Minimum optical phonon frequency, lattice parameter a, density of states near the Fermi level and Fermi velocity across crystals of the Cu3Au type

For 7 crystals of the Cu3Au type, the minimum optical phonon frequency, lattice parameter a, density of states near the Fermi level and Fermi velocity were calculated with LDA. The calculations were run in the unnamed code, and the results are collected in the table below.

```json
[
  {"crystal": "GaNi3", "min. optical phonon at Γ (cm⁻¹)": 185, "a (Å)": 3.490, "DOS within 0.2 eV of the Fermi level (states/eV per atom)": 1.103, "mean Fermi velocity (×10⁵ m/s)": 2.197},
  {"crystal": "FePt3", "min. optical phonon at Γ (cm⁻¹)": 114, "a (Å)": 3.826, "DOS within 0.2 eV of the Fermi level (states/eV per atom)": 1.250, "mean Fermi velocity (×10⁵ m/s)": 2.850},
  {"crystal": "GaPt3", "min. optical phonon at Γ (cm⁻¹)": 95, "a (Å)": 3.864, "DOS within 0.2 eV of the Fermi level (states/eV per atom)": 0.601, "mean Fermi velocity (×10⁵ m/s)": 3.657},
  {"crystal": "TiPt3", "min. optical phonon at Γ (cm⁻¹)": 108, "a (Å)": 3.873, "DOS within 0.2 eV of the Fermi level (states/eV per atom)": 0.434, "mean Fermi velocity (×10⁵ m/s)": 2.604},
  {"crystal": "GaAg3", "min. optical phonon at Γ (cm⁻¹)": 94, "a (Å)": 3.983, "DOS within 0.2 eV of the Fermi level (states/eV per atom)": 0.300, "mean Fermi velocity (×10⁵ m/s)": 11.635},
  {"crystal": "ThRh3", "min. optical phonon at Γ (cm⁻¹)": 115, "a (Å)": 4.039, "DOS within 0.2 eV of the Fermi level (states/eV per atom)": 0.826, "mean Fermi velocity (×10⁵ m/s)": 4.686},
  {"crystal": "ThPt3", "min. optical phonon at Γ (cm⁻¹)": 98, "a (Å)": 4.154, "DOS within 0.2 eV of the Fermi level (states/eV per atom)": 0.544, "mean Fermi velocity (×10⁵ m/s)": 2.018}
]
```

The minimum optical phonon frequency ranges from 94 cm⁻¹ for GaAg3 to 185 cm⁻¹ for GaNi3. Where the density of states near the Fermi level is higher, the minimum optical phonon frequency is mostly higher too.

The tendency does not hold for GaPt3 and TiPt3: GaPt3 has the higher density of states near the Fermi level, 0.601 states/eV per atom against 0.434 states/eV per atom, but a lower minimum optical phonon frequency, 95 cm⁻¹ against 108 cm⁻¹. Among the 4 entries that contain platinum, the mean minimum optical phonon frequency is 104 cm⁻¹. Among the other entries, it is 131 cm⁻¹.